## Computed minimum direct gaps: crystals that contain boron

This page collects calculated minimum direct gaps for 10 crystals that contain boron. The calculations were carried out in VASP 6.6.1 at the LDA level. All structures had been relaxed beforehand, with r2SCAN. No calculation is needed for the mean atomic mass, which is given by the formula.

```
crystal            mean atomic mass (u)  minimum direct gap (eV)
AlB2Sb3 (C222_1)                     69                     0.39
AlBAs2 (Cm)                          47                     0.52
GaBPN (Pmc2_1)                       31                     0.58
AlBPN (Pmc2_1)                       21                     1.03
Al2B3P2N3 (Cm)                       19                     1.51
BSbO4 (I4_1/amd)                     33                     1.73
B5As2P3 (R3m)                        30                     2.60
BAs (zinc blende)                    43                     3.24
CuBC4N4 (P-43m)                      18                     3.47
AlBN2 (P3m1)                         16                     4.50
```

Of all crystals in the table, AlB2Sb3 has the smallest minimum direct gap (0.39 eV) and AlBN2 the largest (4.50 eV). Mean atomic mass and minimum direct gap tend to run in opposite directions: where the mean atomic mass is higher, the minimum direct gap is mostly smaller. BAs and AlBPN go against this. Although the mean atomic mass of BAs (43 u) is higher than that of AlBPN (21 u), a larger minimum direct gap is obtained for BAs: 3.24 eV against 1.03 eV. The tendency is also broken by B5As2P3 and Al2B3P2N3. With 30 u, the mean atomic mass of B5As2P3 is higher than the 19 u of Al2B3P2N3, whereas its minimum direct gap of 2.60 eV is larger than the 1.51 eV of Al2B3P2N3.